**Calculated maximum gap near the Fermi level and change in volume per atom for bismuth-doped crystals**

This table holds maximum gap near the Fermi level and change in volume per atom of 13 bismuth-doped crystals. Each value is an LDA result from VASP 6.6.1.

```
crystal,crystal structure,defect,max. gap near the Fermi level (eV),change in volume (%)
GeSnO4,Cmmm,"Bi-doped, cell of 24 atoms",0.51,6.5
Si5GeN8,I-4,"Bi-doped, cell of 28 atoms",1.67,5.9
MgZn3O4,P3m1,"Bi-doped, cell of 32 atoms",1.36,4.5
ZnCdTe2,P-4m2,"Bi-doped, cell of 32 atoms",1.05,3.1
Al2CdS4,spinel,"Bi-doped, cell of 28 atoms",0.95,3.0
Mg2TiGeO6,R3,"Bi-doped, cell of 40 atoms",1.61,2.8
CdTe,zinc blende,"Bi-doped, cell of 32 atoms",0.90,2.5
TiO2,Cmmm,"Bi-doped, +3% biaxial strain in the (110) plane, cell of 24 atoms",0.48,2.4
MgZnSe2,R3m,"Bi-doped, cell of 28 atoms",0.62,2.3
WSe2,P6_3/mmc,"Bi-doped, −0.5% biaxial strain in the (0001) plane, cell of 24 atoms",0.71,2.0
Si2Ge,P3m1,"Bi-doped, cell of 36 atoms",0.30,1.7
Cd8Se3S5,Pm,"Bi-doped, cell of 32 atoms",0.85,1.3
Cs2TeCl6,Fm-3m,"Bi-doped, cell of 36 atoms",2.10,-0.2
```

The maximum gap near the Fermi level ranges from 0.30 eV for Bi-doped Si2Ge to 2.10 eV for Bi-doped Cs2TeCl6. In this table, maximum gap near the Fermi level and change in volume per atom show no clear relation.